Here are 16 crystals that contain lithium. The volume per atom and maximum zone-centre phonon frequency without LO shift in each row come from PET-MAD-S 1.6 calculations run in UPET 0.3.1.

| crystal | structure | volume per atom (Å³) | max. phonon at Γ, no LO shift (cm⁻¹) |
|---|---|---|---|
| Li3AuB4C4 | P2/m | 8.75 | 1111.22 |
| Li4AuF5 | R-3m | 9.27 | 593.42 |
| Li3Ag2F5 | Immm | 10.57 | 540.34 |
| Li4AgF5 | I4/mmm | 10.60 | 621.96 |
| LiTa2BiN4 | I-4m2 | 11.65 | 562.43 |
| Li3WF6 | Fm-3m | 12.09 | 621.27 |
| Li2CuP | Heusler | 12.15 | 423.79 |
| Li2GaPd | F-43m | 13.80 | 420.97 |
| Li2SiN2 | I4/mmm | 14.03 | 1312.15 |
| Li3Al | I4/mmm | 16.99 | 408.91 |
| LiLaSO | P4/nmm | 17.64 | 512.56 |
| Li3Cd | Fm-3m | 17.84 | 347.94 |
| LiAg2Sb | Heusler | 18.88 | 214.79 |
| LiAg5Pb2 | Pm | 19.77 | 274.51 |
| LiCu4Sb2P | P4/mmm | 20.59 | 435.31 |
| CsLiMoSe4 | F-43m | 46.54 | 370.86 |

Crystals with a higher maximum zone-centre phonon frequency without LO shift mostly have a smaller volume per atom. Li2SiN2 and Li3Ag2F5 go against this. Li2SiN2 has the higher maximum zone-centre phonon frequency without LO shift, 1312.15 cm⁻¹ to 540.34 cm⁻¹, while its volume per atom of 14.03 Å³ is larger than the 10.57 Å³ of Li3Ag2F5. A further exception is LiLaSO compared with Li2GaPd. By maximum zone-centre phonon frequency without LO shift, LiLaSO comes out ahead with 512.56 cm⁻¹ against 420.97 cm⁻¹. Its volume per atom is nonetheless larger, 17.64 Å³ against 13.80 Å³.